Computed band gaps of crystals of space group P3m1

The following band gaps of 9 crystals of space group P3m1 were calculated with GPAW at the WC level. All crystal structures are those relaxed with PBEsol before the present runs. Mean atomic masses are taken from the formulas, not from the calculations.

| crystal | mean atomic mass (u) | band gap (eV) |
|---|---|---|
| MgZnTe2 | 86.2 | 1.261 |
| AlGa3As2P2 | 56.0 | 1.008 |
| Si5SnC6 | 27.6 | 0.687 |
| Zn2PI | 72.2 | 0.676 |
| YGaIn2N4 | 55.5 | 0.417 |
| NbGeC2 | 47.4 | 0.000 |
| Si3Pb3C2 | 91.2 | 0.000 |
| In2PN | 68.7 | 0.000 |
| TiMoN2 | 43.0 | 0.000 |

Si5SnC6 and Zn2PI have nearly the same band gap (0.687 eV and 0.676 eV) but clearly different mean atomic masses (27.6 u and 72.2 u). No clear link between band gap and mean atomic mass appears among these crystals. With WC, calculated band gaps usually fall short of measured ones.